The table lists the maximum zone-centre phonon frequency without LO shift, birefringence and volume per atom of 8 crystals that contain oxygen, which we calculate with LDA in VASP 6.6.1. The formula alone gives the mean atomic mass, so this column is not a calculated result.

| crystal | mean atomic mass (u) | max. phonon at Γ, no LO shift (cm⁻¹) | birefringence, extraordinary less ordinary index | volume per atom (Å³) |
|---|---|---|---|---|
| Ba2TiSnO6 (Fm-3m) | 53.7 | 765 | 0.0000 | 13.037 |
| Sr2ZrTiO6 (P4mm) | 41.0 | 807 | -0.0662 | 12.736 |
| Ca2TiSnO6 (I4/m) | 34.3 | 822 | 0.0291 | 11.486 |
| ScAlO3 (R3c) | 24.0 | 718 | -0.0636 | 9.499 |
| ScAlO3 (R-3) | 24.0 | 707 | -0.0616 | 9.784 |
| NaAlO2 (R-3m) | 20.5 | 677 | -0.0583 | 9.161 |
| SiO2 (fluorite) | 20.0 | 616 | 0.0000 | 7.693 |
| SiO2 (P4_32_12) | 20.0 | 1188 | -0.0046 | 14.098 |

We find no clear link between maximum zone-centre phonon frequency without LO shift and birefringence here. The maximum zone-centre phonon frequency without LO shift of Sr2ZrTiO6 is 807 cm⁻¹ and that of Ca2TiSnO6 is 822 cm⁻¹, almost the same, yet the birefringence differs clearly, -0.0662 against 0.0291. Of all entries, Ca2TiSnO6 shows the highest birefringence (0.0291) and Sr2ZrTiO6 the lowest birefringence (-0.0662). We split the table into the 3 crystals that contain aluminium and the others. The mean birefringence is -0.0612 for the first group and -0.0083 for the second.